# Crystals that contain tungsten: elastic constant C33, minimum optical phonon frequency, elastic constant C13 and volume per atom

Calculations with MACE-MPA-0, carried out in MACE, yielded the elastic constant C33, minimum optical phonon frequency, elastic constant C13 and volume per atom of the 17 crystals that contain tungsten shown in the table.

<table>
<tr><th>crystal</th><th>structure</th><th>C33 (GPa)</th><th>min. optical phonon at Γ (cm⁻¹)</th><th>C13 (GPa)</th><th>volume per atom (Å³)</th></tr>
<tr><td>WMoN2</td><td>R3</td><td>955.76</td><td>102.8</td><td>243.74</td><td>9.9</td></tr>
<tr><td>WMo2N3</td><td>P-3m1</td><td>900.47</td><td>68.1</td><td>241.02</td><td>10.0</td></tr>
<tr><td>WMo7N8</td><td>P-6m2</td><td>864.53</td><td>57.9</td><td>248.61</td><td>9.9</td></tr>
<tr><td>W2MoN3</td><td>I4/mmm</td><td>616.73</td><td>-27.1</td><td>255.62</td><td>10.4</td></tr>
<tr><td>TaW2CN2</td><td>P3m1</td><td>547.38</td><td>78.8</td><td>207.31</td><td>10.4</td></tr>
<tr><td>Ta3W3C4</td><td>P3m1</td><td>504.37</td><td>21.3</td><td>239.87</td><td>12.3</td></tr>
<tr><td>NbW4</td><td>R-3m</td><td>489.78</td><td>155.2</td><td>268.59</td><td>16.4</td></tr>
<tr><td>Ti3W2Si3</td><td>P6_3/mcm</td><td>455.99</td><td>83.4</td><td>74.01</td><td>15.3</td></tr>
<tr><td>TaVW2</td><td>P4/mmm</td><td>444.18</td><td>130.1</td><td>202.49</td><td>16.0</td></tr>
<tr><td>WB2</td><td>P6/mmm</td><td>419.26</td><td>294.8</td><td>143.03</td><td>8.8</td></tr>
<tr><td>Hf2W3N5</td><td>I4/mmm</td><td>401.59</td><td>-98.5</td><td>178.88</td><td>11.1</td></tr>
<tr><td>TaNi3CuW</td><td>R3m</td><td>396.95</td><td>50.8</td><td>168.37</td><td>12.7</td></tr>
<tr><td>Al4WC5</td><td>R-3m</td><td>303.08</td><td>-75.8</td><td>114.62</td><td>10.0</td></tr>
<tr><td>Ti3W4</td><td>I4mm</td><td>271.76</td><td>12.5</td><td>108.50</td><td>16.3</td></tr>
<tr><td>Zr2W3N5</td><td>R-3m</td><td>249.01</td><td>51.7</td><td>159.09</td><td>11.2</td></tr>
<tr><td>ReWS6</td><td>P4/m</td><td>221.04</td><td>-110.0</td><td>33.84</td><td>21.2</td></tr>
<tr><td>HfAg2WS6</td><td>R3</td><td>68.37</td><td>13.1</td><td>29.51</td><td>20.1</td></tr>
</table>

With 268.59 GPa, the elastic constant C13 of NbW4 is the highest in the table. That of HfAg2WS6, 29.51 GPa, is the lowest. In most cases, the elastic constant C33 is higher where the elastic constant C13 is higher. An exception is formed by NbW4 and WMo2N3: NbW4 has the higher elastic constant C13 (268.59 GPa against 241.02 GPa), yet its elastic constant C33 is lower (489.78 GPa against 900.47 GPa). Likewise, TaNi3CuW is found to have a higher elastic constant C13 than Ti3W2Si3, 168.37 GPa as opposed to 74.01 GPa, while its elastic constant C33 is nevertheless lower, with 396.95 GPa for TaNi3CuW and 455.99 GPa for Ti3W2Si3. Nearly equal elastic constant C13 (243.74 GPa for WMoN2, 239.87 GPa for Ta3W3C4) does not imply similar elastic constant C33 here, as the values of 955.76 GPa and 504.37 GPa show. A mean elastic constant C13 of 247.25 GPa is found for the 4 crystals that contain molybdenum. The others average 148.32 GPa. A negative entry in the table of phonon frequencies is to be read as an imaginary frequency. Such a frequency indicates that the structure, in this form, is not stable.